Computed outward shift of the neighbours and maximum shift of a host atom, point defects in crystals that contain phosphorus

This page collects outward shift of the neighbours and maximum shift of a host atom for 12 point defects in crystals that contain phosphorus. All values come from PBE calculations in GPAW 26.7.0.

```
crystal  crystal structure                                                               defect  mean outward shift of neighbours (Å)  max. shift of a host atom (Å)
MnPS3                    –                                  Mn vacancy, sheet, cell of 29 atoms                                 0.110                            0.2
Al8AsP7               Pmm2                           Al vacancy (site 5 of 6), cell of 31 atoms                                 0.393                            0.9
TaNbP2                Imm2                                         Nb vacancy, cell of 35 atoms                                -0.029                            0.1
Al6AsP5               Pmm2                            P vacancy (site 2 of 3), cell of 23 atoms                                -0.188                            0.4
AlIn2P3               P3m1                           P vacancy (next to 4 In), cell of 23 atoms                                -0.205                            0.4
CuP2                P2_1/c                                   P-on-Cu antisite, cell of 24 atoms                                 0.118                            0.3
LiHgP                  R3m  Hg vacancy, +3% biaxial strain in the (111) plane, cell of 23 atoms                                 0.035                            0.3
InP            zinc blende                                          P vacancy, cell of 31 atoms                                -0.212                            0.2
Al3As2P               Imm2                                  Al-on-As antisite, cell of 30 atoms                                 0.092                            0.1
B4SbP3               P-43m                                          B vacancy, cell of 31 atoms                                -0.066                            0.5
In2AsP                 R3m                            P vacancy (site 2 of 2), cell of 31 atoms                                -0.116                            0.4
B2PN                  P3m1                                    P-on-N antisite, cell of 36 atoms                                 0.235                            0.3
```

The table places the Al vacancy in Al8AsP7 at one end of the outward shift of the neighbours range, with 0.393 Å, and the P vacancy in InP at the other, with -0.212 Å. We find no clear link between maximum shift of a host atom and outward shift of the neighbours in these data. For the 3 crystals that contain indium, the mean outward shift of the neighbours is -0.178 Å. For all others it is 0.078 Å.